The following values of density and volume per atom for 9 elemental crystals are calculated, not measured. The calculations used WC as implemented in GPAW.

| crystal | structure | density (g/cm³) | volume per atom (Å³) |
|---|---|---|---|
| C | Ia-3 | 3.61 | 5.5 |
| Sb | Pm-3m | 7.07 | 28.6 |
| Si | R-3 | 2.61 | 17.8 |
| Al | P6_3/mmc | 2.74 | 16.3 |
| Pb | bcc | 11.51 | 29.9 |
| As | Pm-3m | 6.33 | 19.6 |
| Si | P6_3/mmc | 2.32 | 20.1 |
| Te | Pm-3m | 6.79 | 31.2 |
| Bi | P4/nmm | 10.38 | 33.4 |

Where the density is higher, the volume per atom is usually larger too, although the relation is not strict. C does not follow this pattern: its density is higher than that of Si (P6_3/mmc) (3.61 g/cm³ against 2.32 g/cm³), yet its volume per atom is smaller (5.5 Å³ against 20.1 Å³). To obtain the density, divide the mean atomic mass by the volume per atom. If these are in u and Å³, multiply by 1.6605 to express it in g/cm³.